**Calculated elastic constant C44, formation energy and Poisson's ratio for crystals of space group P6/mmm**

The table lists elastic constant C44, formation energy and Poisson's ratio for 6 crystals of space group P6/mmm, calculated with PBEsol in SIESTA. Unlike the other columns, the mean atomic mass needs no calculation: the formula fixes it.

| crystal | C44 (GPa) | mean atomic mass (u) | formation energy (eV/atom) | Poisson's ratio |
|---|---|---|---|---|
| ScH2Cl | 9.23 | 20.6 | -1.1787 | 0.300 |
| LuH2Cl | 5.57 | 53.1 | -1.2181 | 0.313 |
| YH2Cl | 2.20 | 31.6 | -1.2760 | 0.342 |
| TaB2 | 227.83 | 67.5 | -0.7725 | 0.227 |
| CdCu5 | 51.81 | 71.7 | 0.1015 | 0.319 |
| LiZnC12 | 0.77 | 15.5 | 0.2047 | 0.220 |

Crystals with a higher mean atomic mass mostly have a higher elastic constant C44. The comparison between LuH2Cl and ScH2Cl breaks the pattern. The mean atomic mass is 53.1 u for LuH2Cl and 20.6 u for ScH2Cl, but the elastic constant C44 of LuH2Cl, 5.57 GPa, is lower than the 9.23 GPa found for ScH2Cl.